Crystals of the CsCl type and their calculated density of states near the Fermi level, elastic constant C44 and Fermi velocity

For 12 crystals of the CsCl type the table gives density of states near the Fermi level, elastic constant C44 and Fermi velocity. The numbers were calculated with LDA, run in GPAW 26.7.0.

```
crystal,DOS within 0.2 eV of the Fermi level (states/eV per atom),C44 (GPa),mean Fermi velocity (×10⁵ m/s)
VFe,1.46,75.30,2.63
HfCu,1.36,51.90,2.76
AlRu,0.77,139.91,5.72
LaIn,0.64,41.44,3.15
TaMo,0.55,75.40,8.57
WMo,0.53,131.12,6.56
YIn,0.46,53.60,4.04
InNi,0.43,76.12,7.61
InPd,0.34,57.98,10.75
AlCu,0.31,55.53,9.00
CdAu,0.24,55.11,15.42
TiOs,0.21,128.07,7.84
```

AlRu has the highest elastic constant C44 in the table, 139.91 GPa, while LaIn has the lowest, 41.44 GPa. Plot Fermi velocity against elastic constant C44 for this set and you get a scatter without an obvious trend.

With elastic constant C44 values of 55.53 GPa and 55.11 GPa, AlCu and CdAu are close. Their Fermi velocities, 9.00 ×10⁵ m/s and 15.42 ×10⁵ m/s, are far apart. The mean elastic constant C44 is 57.28 GPa for the 4 crystals that contain indium and 89.04 GPa for all the others.